VASP 6.6.1 calculations at the HSE12s level were carried out for 6 crystals that contain hydrogen, and the resulting band gaps are tabulated below. The crystal structures were relaxed beforehand with HSE06+D3. The column of mean atomic masses is taken from the formulas and does not stem from the calculations.

| crystal | band gap (eV) | mean atomic mass (u) |
|---|---|---|
| H3CF (P2_1/c) | 9.34 | 6.8 |
| SiH3F (P2_1/c) | 7.75 | 10.0 |
| SiH9C3Cl (P2_1/m) | 7.32 | 7.8 |
| GeH3F (P2_1/c) | 7.23 | 18.9 |
| PbH3F (Pnma) | 5.70 | 45.8 |
| H3C4S3N (P2_1/c) | 1.22 | 14.7 |

Where the band gap is larger, the mean atomic mass is, as a rule, lower. An exception is formed by SiH3F and SiH9C3Cl: the band gap of SiH3F (7.75 eV) is larger than that of SiH9C3Cl (7.32 eV), yet its mean atomic mass (10.0 u) is higher than that of SiH9C3Cl (7.8 u). Among the crystals listed, H3CF has the largest band gap, at 9.34 eV, and H3C4S3N the smallest, at 1.22 eV.